Calculated effective electron mass and band gap for crystals that contain hafnium

For each of 7 crystals that contain hafnium, the effective electron mass and band gap were calculated with rev-vdW-DF2 in VASP 6.6.1 and entered in the table below. The structures used here come from an earlier relaxation carried out with r2SCAN.

| crystal | structure | electron mass (mₑ) | band gap (eV) |
|---|---|---|---|
| BaSrHf2O6 | P4/mmm | 0.480 | 3.68 |
| SrCaHf2O6 | P4/mmm | 0.490 | 3.74 |
| BaCaHf2O6 | P4/mmm | 0.492 | 3.65 |
| ZrHf3Se8 | P1 | 0.636 | 0.67 |
| BaHf2PbO6 | P4/mmm | 0.669 | 3.47 |
| HfSe2 | Pca2_1 | 0.671 | 0.77 |
| Zr3HfSe8 | P1 | 0.865 | 0.62 |

No crystal in the table exceeds Zr3HfSe8 in effective electron mass (0.865 mₑ), and none falls below BaSrHf2O6 (0.480 mₑ). Sorting the table by band gap shows the effective electron mass decreasing for the most part. The tendency fails for SrCaHf2O6 relative to BaSrHf2O6: the band gap is larger for SrCaHf2O6 (3.74 eV, as against 3.68 eV), whereas the effective electron mass is larger (0.490 mₑ, as against 0.480 mₑ).